**Computed density of states near the Fermi level and work function in films that contain molybdenum**

Calculations with PBE in VASP give the density of states near the Fermi level and work function of the 12 films that contain molybdenum listed here. Before these calculations, the structures were relaxed with a different method, PBEsol.

<table>
<tr><th>crystal</th><th>crystal structure</th><th>film</th><th>DOS within 0.2 eV of the Fermi level (states/eV per atom)</th><th>work function (eV)</th></tr>
<tr><td>MoP(11-20)</td><td>WC type</td><td>8.0 Å</td><td>0.927</td><td>4.50</td></tr>
<tr><td>TiMoSi2(010)</td><td>P-6m2</td><td>8.8 Å</td><td>0.832</td><td>3.67</td></tr>
<tr><td>Mo3Sn(0001)</td><td>P6_3/mmc</td><td>4.7 Å</td><td>0.787</td><td>4.65</td></tr>
<tr><td>W2Mo5(0001)</td><td>R-3m</td><td>12.7 Å</td><td>0.785</td><td>3.97</td></tr>
<tr><td>WMo2(001)</td><td>Fmmm</td><td>19.9 Å</td><td>0.713</td><td>4.55</td></tr>
<tr><td>TaWMo(110)</td><td>I4mm</td><td>11.2 Å</td><td>0.711</td><td>4.60</td></tr>
<tr><td>WMo2Si2Ge4(001)</td><td>C2/m</td><td>6.2 Å</td><td>0.680</td><td>4.42</td></tr>
<tr><td>Mo3PC2(10-10)</td><td>–</td><td>8 Å, P at the surface</td><td>0.662</td><td>4.94</td></tr>
<tr><td>VMoN2(11-20)</td><td>P-6m2</td><td>6.9 Å</td><td>0.568</td><td>3.83</td></tr>
<tr><td>MoC(110)</td><td>zinc blende</td><td>11.5 Å</td><td>0.538</td><td>4.83</td></tr>
<tr><td>LiMoO2(11-20)</td><td>R-3m</td><td>8.3 Å</td><td>0.333</td><td>3.21</td></tr>
<tr><td>MoB4(110)</td><td>Immm</td><td>10.1 Å</td><td>0.241</td><td>5.03</td></tr>
</table>

The highest density of states near the Fermi level in the table belongs to MoP(11-20) (0.927 states/eV per atom), the lowest to MoB4(110) (0.241 states/eV per atom). The density of states near the Fermi level does not follow the work function in any clear way for these crystals.